**Computed shear modulus and density for a set of crystals that contain germanium**

The following table gathers calculated values of the shear modulus and density for 8 crystals that contain germanium. All of them come from PBEsol calculations carried out in GPAW.

```
crystal           shear modulus (GPa)  density (g/cm³)
Mo2SiGe3 (Amm2)                156.96              8.4
Ge3N4 (I-43d)                   97.02              5.7
CaMgGe2O6 (R-3)                 64.05              4.1
TiNbGe2 (Cmmm)                  63.75              7.4
NbGe (rock salt)                57.36              7.8
Mg4SiGe (P4/nmm)                43.32              2.6
Mg2GeO4 (I-42d)                 32.85              3.6
TiGe2O6 (C2)                    15.17              3.5
```

There is a general tendency for the shear modulus to be higher where the density is higher. One exception is NbGe: its density of 7.8 g/cm³ is higher than that of Ge3N4 (5.7 g/cm³), but its shear modulus, 57.36 GPa, is lower than the 97.02 GPa of Ge3N4. Of the crystals in the table, Mo2SiGe3 has the highest density, at 8.4 g/cm³, and Mg4SiGe the lowest, at 2.6 g/cm³.